### Mean nearest-neighbour distance and isotopically pure lattice thermal conductivity at 300 K of crystals that contain silicon

The table lists the mean nearest-neighbour distance and isotopically pure lattice thermal conductivity at 300 K of 7 crystals that contain silicon, calculated with PBEsol in the unnamed code.

| crystal | mean nearest-neighbour distance (Å) | lattice thermal conductivity at 300 K, single isotopes (W/(m K)) |
|---|---|---|
| SiO2 (I-42d) | 1.619 | 10.64 |
| SiGe2C3 (P3m1) | 1.925 | 326.92 |
| Si3Ge (R3m) | 2.362 | 75.64 |
| SiGe (P-6m2) | 2.395 | 39.76 |
| Si3Sn (R3m) | 2.410 | 48.87 |
| SiGe2Sn3 (P3m1) | 2.622 | 32.88 |
| SiGe2Pb3 (P3m1) | 2.709 | 12.73 |

For these crystals, the mean nearest-neighbour distance gives no clear indication of the isotopically pure lattice thermal conductivity at 300 K. The isotopically pure lattice thermal conductivity at 300 K ranges from 10.64 W/(m K) for SiO2 to 326.92 W/(m K) for SiGe2C3.